The table lists outward shift of the neighbours, maximum shift of a host atom and defect formation energy for 9 aluminium vacancies in crystals that contain aluminium, all calculated at the PBEsol level with VASP.

| crystal | crystal structure | defect | mean outward shift of neighbours (Å) | max. shift of a host atom (Å) | defect formation energy (eV) |
|---|---|---|---|---|---|
| AlGaIn2Sb4 | R3m | Al vacancy, cell of 31 atoms | -0.4 | 0.8 | 1.957 |
| Al3GaSbAs2P | Pm | Al vacancy (next to 3 As and 1 Sb), cell of 31 atoms | -0.3 | 0.9 | 2.511 |
| Al7Cu | Pmmm | Al vacancy (site 1 of 4), cell of 31 atoms | -0.1 | 0.6 | 0.643 |
| Al | P6_3/mmc | Al vacancy (site 1 of 2), cell of 35 atoms | 0.0 | 0.0 | 0.783 |
| Ta3Al5 | Pmmm | Al vacancy (site 1 of 4), cell of 31 atoms | 0.0 | 0.1 | 2.101 |
| NbAl10Mo | P312 | Al vacancy (site 3 of 5), cell of 35 atoms | 0.0 | 0.1 | 2.117 |
| GaAlN2 | P3m1 | Al vacancy (site 2 of 3), cell of 47 atoms | 0.2 | 0.3 | 9.133 |
| Al2PN | R3m | Al vacancy (3-fold site), cell of 27 atoms | 0.5 | 0.5 | 2.927 |
| AlIn2N3 | P3m1 | Al vacancy (site 2 of 2), cell of 35 atoms | 0.5 | 0.6 | 8.063 |

The 3 crystals that contain nitrogen have a mean outward shift of the neighbours of 0.4 Å. The others average -0.1 Å. Sorting by outward shift of the neighbours puts the crystals roughly, but not strictly, in order of rising defect formation energy. Not every pair fits. The Al vacancy in Al has 0.0 Å for the outward shift of the neighbours and the Al vacancy in Al3GaSbAs2P has -0.3 Å, but the defect formation energy of the Al vacancy in Al (0.783 eV) is lower than that of the Al vacancy in Al3GaSbAs2P (2.511 eV). Here too the tendency breaks down. With -0.1 Å, the Al vacancy in Al7Cu has a larger outward shift of the neighbours than the Al vacancy in AlGaIn2Sb4 (-0.4 Å). Its defect formation energy of 0.643 eV is nonetheless lower than the 1.957 eV found for the Al vacancy in AlGaIn2Sb4.